**Crystals that contain aluminium: density and volume per atom**

The following table covers 17 crystals that contain aluminium. The density and volume per atom given there were calculated in VASP with PBE. The mean atomic mass is simply derived from the formula and is not a calculated result.

```
crystal	density (g/cm³)	mean atomic mass (u)	volume per atom (Å³)
AlAu3 (Im-3m)	13.03	154.5	19.7
AlRu5 (P-62m)	10.63	88.7	13.9
AlBSb3P2 (Pmm2)	4.89	66.4	22.6
Zr4Al2C (I4/mmm)	5.00	61.6	20.5
TiTaAlWC4 (P1)	9.75	61.0	10.4
Al4Ir (P4/mmm)	6.04	60.0	16.5
TaAl4 (I4/mmm)	5.43	57.8	17.7
Al6W (Cmcm)	4.80	49.4	17.1
Al3BiO3 (Cm)	5.25	48.3	15.3
Al2Co (I4_1/amd)	4.07	37.6	15.4
AlP (rock salt)	2.96	29.0	16.3
CaAl4O (Cmmm)	2.53	27.3	18.0
Sc2AlN3 (P4/mmm)	4.32	26.5	10.2
Al8N7 (P1)	3.08	20.9	11.3
Al2NF3 (P-3m1)	3.75	20.8	9.2
Na3AlO3 (P4/mmm)	2.27	20.6	15.0
Al2O3 (Pbcn)	3.95	20.4	8.6
```

In the table, AlAu3 has the highest density and Na3AlO3 the lowest density, with values of 13.03 g/cm³ and 2.27 g/cm³ respectively. The mean atomic mass and the density tend to rise together: crystals with a higher mean atomic mass mostly show a higher density. For CaAl4O and Al2O3 the tendency is reversed. The mean atomic mass is 27.3 u for CaAl4O and 20.4 u for Al2O3, while the density is 2.53 g/cm³ and 3.95 g/cm³, so that the density of CaAl4O is lower despite its higher mean atomic mass. Although the atoms of CaAl4O are heavier, it is the less dense of the two. Its volume per atom of 18.0 Å³, compared with 8.6 Å³ for Al2O3, more than offsets the extra mass. A further exception concerns AlBSb3P2 and Al4Ir: AlBSb3P2 has the higher mean atomic mass of the two (66.4 u against 60.0 u), yet its density is lower than that of Al4Ir (4.89 g/cm³ against 6.04 g/cm³). AlBSb3P2 is less dense than Al4Ir even though its atoms are heavier. The reason is that they take up more room, with a volume per atom of 22.6 Å³ against 16.5 Å³. Although the mean atomic mass of Zr4Al2C and that of TiTaAlWC4 are almost equal, at 61.6 u and 61.0 u, their density differs clearly: 5.00 g/cm³ against 9.75 g/cm³. Volumes obtained with PBE tend to be slightly larger than measured ones, which makes the densities slightly too low.